Computed maximum shift of a host atom and gap between filled and empty levels of point defects in crystals that contain hafnium

For 10 point defects in crystals that contain hafnium, the following table gives the maximum shift of a host atom and gap between filled and empty levels. These values come from calculations with r2SCAN+D3(BJ), carried out in the unnamed code.

```
crystal       crystal structure                                               defect  max. shift of a host atom (Å)  gap between filled and empty levels (eV)
HfSn3S8                      Cm                    Sn interstitial, cell of 25 atoms                           0.45                                      0.00
Hf5Se9S                    P3m1                     O interstitial, cell of 46 atoms                           2.59                                      0.46
Hf3Se5S                      Cm  Hf vacancy (next to 1 S and 5 Se), cell of 26 atoms                           0.21                                      0.00
Hf2SeS3                    P3m1                     S interstitial, cell of 25 atoms                           1.04                                      1.02
ZrHfSn4Se4S8                 Cm            S vacancy (site 8 of 8), cell of 35 atoms                           0.68                                      0.74
Hf4TiSe10                 P-3m1           Se vacancy (site 4 of 5), cell of 59 atoms                           0.33                                      0.00
Ba2HfTiO6                 Fm-3m                     H interstitial, cell of 41 atoms                           0.18                                      0.00
ZrHf2N4                    Cmcm                  Hf-on-Zr antisite, cell of 42 atoms                           0.02                                      0.23
HfSn2SeS5                  P3m1                   S-on-Se antisite, cell of 36 atoms                           0.03                                      1.25
Hf2PtS6                   P-3m1                  Hf-on-Pt antisite, cell of 36 atoms                           0.17                                      1.06
```

No clear trend emerges when the gap between filled and empty levels is set against the maximum shift of a host atom for the crystals listed here.